The following table presents calculated values of the electron affinity, ionisation energy and band gap for 8 sheets that contain tellurium. The calculations were performed in the unnamed code with LDA.

| crystal | form | electron affinity (eV) | ionisation energy (eV) | band gap (eV) |
|---|---|---|---|---|
| Y2Te2Se | single layer | 5.2 | 5.834 | 0.7 |
| P2Te2Se | single layer | 4.1 | 4.615 | 0.6 |
| GaTeCl | single layer | 4.3 | 6.513 | 2.2 |
| Bi2Te2Se | single layer | 4.7 | 5.552 | 0.8 |
| WTe2 | single layer | 3.7 | 4.956 | 1.2 |
| AsTeCl | single layer | 4.5 | 5.745 | 1.2 |
| BiTeCl | single layer | 4.5 | 6.003 | 1.5 |
| As2Te3 | 3 layers | 4.4 | 4.943 | 0.5 |

- Among these crystals, the ionisation energy is highest for GaTeCl (6.513 eV) and lowest for P2Te2Se (4.615 eV).
- As a general tendency, rather than a rule, the crystals with a larger band gap are also those with a higher ionisation energy.
- WTe2 departs from this tendency: its band gap is larger than that of Y2Te2Se (1.2 eV against 0.7 eV), yet its ionisation energy is lower (4.956 eV against 5.834 eV).
- The 3 crystals that contain chlorine have a mean ionisation energy of 6.087 eV, against 5.180 eV for the remaining crystals.